### Electron affinity and band gap of single layers

We calculated the electron affinity and band gap of 8 single layers. The method was vdW-DF-C09. The calculations ran in SIESTA. These calculations start from structures relaxed with PBE+D3(BJ).

| crystal | electron affinity (eV) | band gap (eV) |
|---|---|---|
| Bi2Te3 | 4.30 | 1.13 |
| Al2Cu2Bi2S3Cl8 | 4.94 | 1.44 |
| WMoSe4 | 3.82 | 1.60 |
| NiPtO4 | 6.90 | 0.60 |
| HfSnSe4 | 5.29 | 0.62 |
| WMoS4 | 4.08 | 1.83 |
| MgZnI4 | 4.07 | 2.17 |
| Zr2Hf3S10 | 5.28 | 1.04 |

Compare the electron affinity with the band gap. Where the electron affinity is larger, the band gap tends to be smaller. Not every pair follows the trend. For Al2Cu2Bi2S3Cl8, the electron affinity is 4.94 eV and the band gap is 1.44 eV. For Bi2Te3, they are 4.30 eV and 1.13 eV. So Al2Cu2Bi2S3Cl8 has the larger electron affinity but the larger band gap. The largest band gap in the table belongs to MgZnI4, at 2.17 eV. The smallest belongs to NiPtO4, at 0.60 eV.